This table holds band gap and formation energy for 10 crystals of 5 elements. The values come from PBE calculations in VASP. No calculation enters the mean atomic mass, which follows from the formula.

```
crystal         structure  band gap (eV)  formation energy (eV/atom)  mean atomic mass (u)
HfTi2TaNb2N6         Pmm2            0.0                     -1.3595                    60
Zr2HfTaNb2N6         P3m1            0.0                     -1.3690                    68
Fe4NiPdPt2B4         Amm2            0.0                     -0.1266                    68
MgZnCd2Co2O6           Cm            0.0                     -1.2064                    44
Ni3Pd2Pt2IrSi4         Pm            0.0                     -0.5844                    90
Mn2CoCuGeSn          P3m1            0.0                      0.0182                    71
AlGa4Sb3AsP            Cm            0.2                     -0.2272                    78
Mg2ZnCd2Hg3Te8         Cm            0.4                     -0.4409                   123
Mg2Zn2SiSnO8         Imm2            1.8                     -2.0687                    32
Sc2Al3GaIn2O12         R3            3.3                     -2.5810                    33
```

The highest formation energy belongs to Mn2CoCuGeSn, the lowest to Sc2Al3GaIn2O12. Formation energy and mean atomic mass mostly rise together here. Compare Fe4NiPdPt2B4 and Ni3Pd2Pt2IrSi4: the formation energy is -0.1266 eV/atom against -0.5844 eV/atom, the mean atomic mass 68 u against 90 u, so Fe4NiPdPt2B4 combines a higher formation energy with a mean atomic mass that is lower. The tendency also fails for Mn2CoCuGeSn and Mg2ZnCd2Hg3Te8. Although the formation energy of Mn2CoCuGeSn is higher (0.0182 eV/atom against -0.4409 eV/atom), its mean atomic mass is lower (71 u against 123 u for Mg2ZnCd2Hg3Te8). The formation energy averages -1.9520 eV/atom over the 3 crystals that contain oxygen and -0.5842 eV/atom over all others.